Comparison of Debye temperature, Poisson's ratio and shear modulus across crystals of space group Cm that contain oxygen

For 9 crystals of space group Cm that contain oxygen, the Debye temperature, Poisson's ratio and shear modulus were calculated with MACE-MPA-0+D3(BJ) in MACE. The results follow.

```
crystal        elastic Debye temperature (K)  Poisson's ratio  shear modulus (GPa)
ScGa2InO6                             308.82             0.40                24.16
KLaC2O6                               314.65             0.25                18.66
LaLuY2O6                              359.18             0.34                46.75
HfIn2SiO7                             363.15             0.34                40.78
HfIn4Si2GeO14                         400.15             0.32                45.58
Mg4ZnCdO6                             437.63             0.36                37.65
ZrHfN2O                               440.78             0.33                79.45
ScAlO3                                683.89             0.26                77.64
ZrSi2Ge4SnO16                         727.31             0.26               126.70
```

The shear modulus ranges from 18.66 GPa for KLaC2O6 to 126.70 GPa for ZrSi2Ge4SnO16. Crystals with a higher shear modulus tend to have a higher Debye temperature as well. LaLuY2O6 and Mg4ZnCdO6 depart from this. LaLuY2O6 has the higher shear modulus (46.75 GPa against 37.65 GPa), yet its Debye temperature is lower (359.18 K against 437.63 K).